**Crystals that contain selenium: formation energy, mean nearest-neighbour distance, density of states near the Fermi level and density**

The table holds the formation energy, mean nearest-neighbour distance, density of states near the Fermi level and density of 11 crystals that contain selenium. All values are my own calculations with LDA, run in SIESTA.

| crystal | structure | formation energy (eV/atom) | mean nearest-neighbour distance (Å) | DOS within 0.2 eV of the Fermi level (states/eV per atom) | density (g/cm³) |
|---|---|---|---|---|---|
| CsTiSeO | Pmm2 | −1.77 | 2.272 | 0.631 | 4.588 |
| NbSnSeS3 | P3m1 | −0.86 | 2.539 | 0.419 | 5.276 |
| ZrSe2 | P6_3/mmc | −1.25 | 2.692 | 0.274 | 5.717 |
| Ga2GeSe4 | R-3m | −0.41 | 2.600 | 0.180 | 5.828 |
| Cu3SbSe4 | I-42m | −0.04 | 2.408 | 0.358 | 5.860 |
| TiNb2Se6 | R-3 | −0.98 | 2.555 | 0.547 | 6.349 |
| TaSnSe2S2 | C2/m | −0.73 | 2.537 | 0.336 | 6.440 |
| MnCr3Se4 | P2/m | −0.16 | 2.538 | 0.767 | 6.613 |
| NbBiSe4 | P-6m2 | −0.37 | 2.755 | 0.880 | 7.197 |
| In2AuBiSe2 | I-4m2 | −0.05 | 2.664 | 0.153 | 7.255 |
| Pt3TeSe5 | P3m1 | −0.33 | 2.551 | 0.308 | 9.985 |

Where the density is higher, the formation energy tends to be higher too, with some exceptions. An exception I find is NbBiSe4, whose density (7.197 g/cm³) is higher than that of Cu3SbSe4 (5.860 g/cm³) while its formation energy (−0.37 eV/atom) is lower than that of Cu3SbSe4 (−0.04 eV/atom).

TiNb2Se6 and Ga2GeSe4 likewise break the pattern. Of the two, TiNb2Se6 has the higher density, 6.349 g/cm³ against 5.828 g/cm³ for Ga2GeSe4. Even so, the formation energy I obtained for TiNb2Se6, −0.98 eV/atom, is lower than the −0.41 eV/atom of Ga2GeSe4. I note that ZrSe2 and Ga2GeSe4 share nearly the same density (5.717 g/cm³, 5.828 g/cm³) but differ clearly in formation energy (−1.25 eV/atom, −0.41 eV/atom). In this set the formation energy is lowest for CsTiSeO (−1.77 eV/atom) and highest for Cu3SbSe4 (−0.04 eV/atom).